This table holds calculated mean nearest-neighbour distance, density and band gap for 9 crystals that contain iodine. The method is PBEsol, and the program is VASP. Mean atomic mass is given for reference. It is determined by the formula, not computed.

```json
[
  {"crystal": "CsSbI4", "structure": "Cmmm", "mean atomic mass (u)": 127, "mean nearest-neighbour distance (Å)": 3.1115, "density (g/cm³)": 4.00, "band gap (eV)": 1.445},
  {"crystal": "Cs2GeSnI4Br2", "structure": "Pmmm", "mean atomic mass (u)": 112, "mean nearest-neighbour distance (Å)": 3.1248, "density (g/cm³)": 4.66, "band gap (eV)": 0.916},
  {"crystal": "RbPbI2Br", "structure": "Pmmm", "mean atomic mass (u)": 125, "mean nearest-neighbour distance (Å)": 3.2606, "density (g/cm³)": 4.83, "band gap (eV)": 2.030},
  {"crystal": "KTlPb2I6", "structure": "Amm2", "mean atomic mass (u)": 142, "mean nearest-neighbour distance (Å)": 3.2423, "density (g/cm³)": 5.85, "band gap (eV)": 2.123},
  {"crystal": "LiTlI2", "structure": "P4/mmm", "mean atomic mass (u)": 116, "mean nearest-neighbour distance (Å)": 3.4064, "density (g/cm³)": 6.11, "band gap (eV)": 1.465},
  {"crystal": "Zn2AsI", "structure": "P-6m2", "mean atomic mass (u)": 83, "mean nearest-neighbour distance (Å)": 2.6902, "density (g/cm³)": 6.35, "band gap (eV)": 0.000},
  {"crystal": "La3In4I", "structure": "I4/mcm", "mean atomic mass (u)": 125, "mean nearest-neighbour distance (Å)": 3.0402, "density (g/cm³)": 7.30, "band gap (eV)": 0.000},
  {"crystal": "LuCuBiI", "structure": "P3m1", "mean atomic mass (u)": 144, "mean nearest-neighbour distance (Å)": 2.6820, "density (g/cm³)": 8.18, "band gap (eV)": 0.000},
  {"crystal": "Bi4SbIO4", "structure": "C2/m", "mean atomic mass (u)": 115, "mean nearest-neighbour distance (Å)": 2.4974, "density (g/cm³)": 9.37, "band gap (eV)": 0.000}
]
```

Crystals with a larger band gap mostly have a larger mean nearest-neighbour distance too. Compare KTlPb2I6 and LiTlI2. The band gap of KTlPb2I6 is larger, 2.123 eV against 1.465 eV, but its mean nearest-neighbour distance is smaller: 3.2423 Å against 3.4064 Å.

With PBEsol, calculated band gaps usually come out smaller than measured.